The table below gives the mean nearest-neighbour distance and surface energy for 9 films that contain cobalt, all of them calculated with PET-OMat-S in UPET.

| crystal | crystal structure | film | mean nearest-neighbour distance (Å) | surface energy (J/m²) |
|---|---|---|---|---|
| Al6Co(010) | Immm | 3.8 Å | 2.4746 | 1.0 |
| AlCo2Rh(110) | Pmmm | 4.2 Å | 2.4625 | 1.5 |
| Co2Ag(110) | I4/mmm | 9.4 Å | 2.4454 | 1.5 |
| CoCu(11-20) | R-3m | 6.1 Å | 2.3947 | 2.0 |
| CaCo2As2(100) | I4/mmm | 4.0 Å | 2.3484 | 0.9 |
| Ti3Co2NiSi3(110) | Amm2 | 3.5 Å | 2.3204 | 2.2 |
| CoSbS(001) | P2_13 | 8.8 Å | 2.3040 | 0.8 |
| Co2NiSi6(100) | Immm | 3.8 Å | 2.2971 | 1.5 |
| Mn2CoNiP2(010) | P2_1/m | 3.4 Å | 2.2901 | 1.9 |

The surface energy ranges from 0.8 J/m² for CoSbS(001) to 2.2 J/m² for Ti3Co2NiSi3(110). Across this set, the mean nearest-neighbour distance does not follow the surface energy in any clear way. Of the crystals in the table, 3 contain nickel. Their surface energy averages 1.9 J/m², against 1.3 J/m² for all others.